Calculated change in volume per atom and substitution energy of molybdenum-doped crystals that contain hafnium

All entries are calculated values: the change in volume per atom and substitution energy of 18 molybdenum-doped crystals that contain hafnium, computed with PET-OMat-S using UPET.

| crystal | crystal structure | defect | change in volume (%) | substitution energy (eV) |
|---|---|---|---|---|
| HfZn2 | cubic Laves | Mo-doped, cell of 24 atoms | -2.0 | 0.57 |
| ZrHfC | Pmn2_1 | Mo-doped, cell of 24 atoms | -1.8 | 0.63 |
| HfTaCN | Cm | Mo-doped, cell of 24 atoms | -1.8 | 2.03 |
| HfTi3 | P4/mmm | Mo-doped, cell of 32 atoms | -1.2 | 0.10 |
| ZrHf | WC type | Mo-doped, cell of 36 atoms | -1.1 | 1.10 |
| ZrHfCN | R3m | Mo-doped, cell of 28 atoms | -1.1 | 2.55 |
| HfTiN2 | P4/mmm | Mo-doped, cell of 32 atoms | -1.0 | 2.83 |
| Zr2HfCN2 | I4mm | Mo-doped, cell of 30 atoms | -0.9 | 2.87 |
| HfNbW2C3 | R3m | Mo-doped, cell of 28 atoms | -0.8 | 0.49 |
| Zr3HfC4 | Cmmm | Mo-doped, −2.4% biaxial strain in the (110) plane, cell of 32 atoms | -0.7 | 1.79 |
| Hf2Ta3NbC6 | P2/m | Mo-doped, cell of 24 atoms | -0.6 | 1.58 |
| HfNb3C4 | R-3m | Mo-doped, cell of 32 atoms | -0.6 | 1.33 |
| HfTiSi3Ge | Cm | Mo-doped, cell of 24 atoms | -0.3 | 1.28 |
| HfTiC2 | Pmmn | Mo-doped, cell of 32 atoms | -0.2 | 1.19 |
| HfWN2 | P-6m2 | Mo-doped, cell of 36 atoms | -0.1 | -0.19 |
| ZrHfTi2N4 | I-4m2 | Mo-doped, cell of 32 atoms | 0.1 | 2.80 |
| HfTi2CN2 | Imm2 | Mo-doped, cell of 30 atoms | 0.2 | 2.37 |
| HfCo2 | cubic Laves | Mo-doped, cell of 24 atoms | 2.2 | 0.60 |

No clear relation between substitution energy and change in volume per atom is apparent in this table. Mo-doped HfCo2 and Mo-doped HfZn2 mark the two ends of the change in volume per atom range, at 2.2 % and -2.0 % respectively.

The defects are neutral, and their energies refer to atoms exchanged with the pure elements.